The surface energy and mean nearest-neighbour distance of films that contain manganese from calculation

For 10 films that contain manganese, the surface energy and mean nearest-neighbour distance listed in the table are results of calculations carried out with UPET at the PET-OMat-S level.

<table>
<tr><th>crystal</th><th>crystal structure</th><th>film</th><th>surface energy (J/m²)</th><th>mean nearest-neighbour distance (Å)</th></tr>
<tr><td>CaMn2Pb2(100)</td><td>I4/mmm</td><td>4.5 Å</td><td>0.61</td><td>2.9014</td></tr>
<tr><td>Mn2RuGe(100)</td><td>Ama2</td><td>4.1 Å</td><td>1.68</td><td>2.5408</td></tr>
<tr><td>Mn3Ir(0001)</td><td>P6_3/mmc</td><td>6.1 Å</td><td>2.42</td><td>2.5292</td></tr>
<tr><td>MnGaNi2(100)</td><td>I4/mmm</td><td>5.6 Å</td><td>1.78</td><td>2.4670</td></tr>
<tr><td>MnCo2Pd(110)</td><td>P4mm</td><td>7.8 Å</td><td>1.88</td><td>2.4557</td></tr>
<tr><td>Mn3Ga2InNi6(10-10)</td><td>P-3m1</td><td>10.8 Å</td><td>1.73</td><td>2.4447</td></tr>
<tr><td>MnFe2CoNi2(001)</td><td>P2/m</td><td>6.1 Å</td><td>1.91</td><td>2.4388</td></tr>
<tr><td>MnFe(110)</td><td>CsCl type</td><td>5.9 Å</td><td>2.36</td><td>2.4020</td></tr>
<tr><td>Mn2SiGe(100)</td><td>P2_1</td><td>13.7 Å</td><td>1.45</td><td>2.3857</td></tr>
<tr><td>MnNiP(010)</td><td>Pnma</td><td>5.2 Å</td><td>1.69</td><td>2.2627</td></tr>
</table>

At one end of the range of surface energies stands Mn3Ir(0001) with 2.42 J/m², at the other CaMn2Pb2(100) with 0.61 J/m². Within this table, the mean nearest-neighbour distance and the surface energy show no clear relation to each other. Mn2RuGe(100) and Mn3Ir(0001) have nearly the same mean nearest-neighbour distance, 2.5408 Å and 2.5292 Å, but clearly different surface energies, 1.68 J/m² and 2.42 J/m².